# Films with (001) faces: surface energy and mean nearest-neighbour distance

10 films with (001) faces were calculated with PET-OMAD-S in UPET 0.3.1. The table gives their surface energy and mean nearest-neighbour distance.

\begin{tabular}{lrrrr}
\hline
crystal & crystal structure & film & surface energy (J/m²) & mean nearest-neighbour distance (Å) \\
\hline
WMo2(001) & Fmmm & 13.3 Å & 3.003 & 2.6675 \\
Zr2HfN3(001) & Immm & 4.8 Å & 2.809 & 2.2003 \\
Ti2N(001) & rutile & 6.0 Å & 2.732 & 1.9611 \\
HfC(001) & rock salt & 11.4 Å & 1.912 & 2.2565 \\
TiN(001) & rock salt & 18.9 Å & 1.368 & 2.0748 \\
Al12W(001) & Im-3 & 7.5 Å & 1.278 & 2.6768 \\
MgC2(001) & I4/mmm & 8.4 Å & 1.064 & 1.5665 \\
NiSi(001) & P2\_13 & 11.3 Å & 0.972 & 2.3078 \\
Mg(001) & fcc & 15.8 Å & 0.736 & 3.1583 \\
ZnO(001) & rock salt & 10.8 Å & 0.688 & 2.1191 \\
\hline
\end{tabular}

The surface energy is highest for WMo2(001) at 3.003 J/m² and lowest for ZnO(001) at 0.688 J/m². No clear relation between surface energy and mean nearest-neighbour distance appears in this table.